## The density of states near the Fermi level, mean nearest-neighbour distance and work function of films with (110) faces that contain selenium

For 10 films with (110) faces that contain selenium we list here the density of states near the Fermi level, mean nearest-neighbour distance and work function, which were obtained from calculations with PBEsol, carried out in the unnamed code.

| crystal | crystal structure | film | DOS within 0.2 eV of the Fermi level (states/eV per atom) | mean nearest-neighbour distance (Å) | work function (eV) |
|---|---|---|---|---|---|
| CuSe(110) | zinc blende | 3.8 Å | 1.1 | 2.26 | 5.67 |
| Ti5Te2Se2(110) | C2/m | 10.0 Å | 1.0 | 2.55 | 3.59 |
| LaLuSe2(110) | – | 8 Å, Lu at the surface | 0.7 | 2.84 | 3.39 |
| LaSe(110) | – | 8 Å, La at the surface | 0.6 | 2.95 | 2.56 |
| LaYSe2(110) | – | 8 Å, Y at the surface | 0.6 | 2.87 | 3.04 |
| Ag4TeSe5(110) | I4/m | 6.2 Å | 0.6 | 2.64 | 5.18 |
| PdSe2(110) | Pa-3 | 9.0 Å | 0.6 | 2.43 | 4.92 |
| PdAsSe(110) | – | 9 Å, Se at the surface | 0.4 | 2.42 | 5.08 |
| W3SeO5(110) | – | 10 Å, Se at the surface | 0.4 | 2.02 | 4.56 |
| Sc5As4Se(110) | I4/m | 18.1 Å | 0.2 | 2.63 | 3.90 |

In this table the mean nearest-neighbour distance does not follow the density of states near the Fermi level in any evident manner. The highest density of states near the Fermi level in the table belongs to CuSe(110) and the lowest to Sc5As4Se(110), the two values being 1.1 states/eV per atom and 0.2 states/eV per atom.